**Results for crystals that contain titanium: Fermi velocity and density of states near the Fermi level**

Below are the calculated Fermi velocity and density of states near the Fermi level of 9 crystals that contain titanium. The calculations used PBEsol as implemented in FLEUR MaX-R8.1. All crystals were first relaxed with r2SCAN, and the calculations were then performed on the relaxed structures. The mean atomic mass in the table comes from the formula of each crystal rather than from the calculations.

```
crystal                mean Fermi velocity (×10⁵ m/s)  DOS within 0.2 eV of the Fermi level (states/eV per atom)  mean atomic mass (u)
TiMo3 (R-3m)                                      5.2                                                        0.8                 83.93
TiMo (CsCl type)                                  4.1                                                        1.8                 71.91
TiCu3 (Fm-3m)                                     3.3                                                        0.7                 59.63
TiMoSi (half-Heusler)                             2.2                                                        0.9                 57.30
TiAlCu2 (P4/mmm)                                  4.6                                                        0.6                 50.49
TiVSiGe (Cmm2)                                    3.0                                                        0.7                 49.88
TiNbN2 (R-3m)                                     7.2                                                        0.4                 42.20
TiSi (I-4m2)                                      3.9                                                        0.4                 37.98
TiSi (Cmmm)                                       4.3                                                        0.6                 37.98
```

Among the 3 crystals that contain molybdenum, the density of states near the Fermi level averages 1.2 states/eV per atom. For the remaining crystals, the average is 0.6 states/eV per atom. As a rule, though not without exceptions, the mean atomic mass is higher for crystals whose density of states near the Fermi level is higher. The tendency does not hold for TiSi (Cmmm) and TiNbN2. Although the density of states near the Fermi level of TiSi (Cmmm) is higher (0.6 states/eV per atom compared with 0.4 states/eV per atom), its mean atomic mass of 37.98 u is lower than the 42.20 u of TiNbN2.